Values of minimum direct gaps for crystals that contain hafnium

Calculations with LDA (VWN), performed in FLEUR, provide the minimum direct gaps of the 8 crystals that contain hafnium shown below. The crystal structures were relaxed beforehand with PBEsol. No calculation is involved in the mean atomic mass, which is obtained from the formula of each crystal.

```
crystal	minimum direct gap (eV)	mean atomic mass (u)
ZrHf3O8 (Amm2)	4.359	62.9
BaSrHf2O6 (R3m)	3.591	67.8
Hf2ZnCdO6 (R3)	3.462	63.1
BaHfAl2O6 (P4/mmm)	2.490	46.6
HfSnO4 (Cmmm)	2.237	60.2
Hf2TiO6 (P-3m1)	1.933	55.6
HfSiO4 (Cmmm)	1.760	45.1
HfGeO4 (Cmmm)	1.532	52.5
```

There is a general tendency for the mean atomic mass to be higher when the minimum direct gap is larger. Against this tendency, the mean atomic mass of BaHfAl2O6 is lower than that of Hf2TiO6, 46.6 u as opposed to 55.6 u, even though BaHfAl2O6 has the larger minimum direct gap of the two (2.490 eV as opposed to 1.933 eV). At 4.359 eV, ZrHf3O8 has the largest minimum direct gap in the table, and HfGeO4, at 1.532 eV, has the smallest.